Calculated with PET-OMat-S in UPET 0.3.1, the transverse speed of sound and shear modulus of 14 crystals that contain aluminium are collected in the table below.

<table>
<tr><th>crystal</th><th>transverse speed of sound (km/s)</th><th>shear modulus (GPa)</th></tr>
<tr><td>Al6PN5 (P3m1)</td><td>5.433</td><td>90</td></tr>
<tr><td>Y2Sc3AlN6 (Cm)</td><td>4.767</td><td>108</td></tr>
<tr><td>Al3Ga2InP6 (Cm)</td><td>3.638</td><td>44</td></tr>
<tr><td>AlCo6P4 (P-6m2)</td><td>3.398</td><td>78</td></tr>
<tr><td>Al2Ni3Cu3 (P-4m2)</td><td>2.894</td><td>62</td></tr>
<tr><td>CrAl3Cd2S8 (R-3m)</td><td>2.875</td><td>30</td></tr>
<tr><td>Ti3AlCu2 (P4/mmm)</td><td>2.804</td><td>43</td></tr>
<tr><td>AlGaInAs3 (Imm2)</td><td>2.627</td><td>33</td></tr>
<tr><td>Al2CoPt (Pmc2_1)</td><td>2.392</td><td>52</td></tr>
<tr><td>TiTaAlCo (Pmmm)</td><td>2.386</td><td>50</td></tr>
<tr><td>AlTlAsP (Pmm2)</td><td>2.327</td><td>29</td></tr>
<tr><td>AlIn3Ni2 (Cmmm)</td><td>2.144</td><td>33</td></tr>
<tr><td>AlCuPt (P3m1)</td><td>2.097</td><td>48</td></tr>
<tr><td>Sc3AlGa4As8 (Pm)</td><td>1.950</td><td>16</td></tr>
</table>

The highest shear modulus in the table belongs to Y2Sc3AlN6 (108 GPa), the lowest to Sc3AlGa4As8 (16 GPa). Crystals with a higher shear modulus mostly have a higher transverse speed of sound as well.

Compared with CrAl3Cd2S8, AlCuPt has the higher shear modulus (48 GPa against 30 GPa), yet its transverse speed of sound, at 2.097 km/s against 2.875 km/s, is lower. Of the crystals in the table, 3 contain arsenic. Their mean shear modulus is 26 GPa, while the remaining ones average 58 GPa.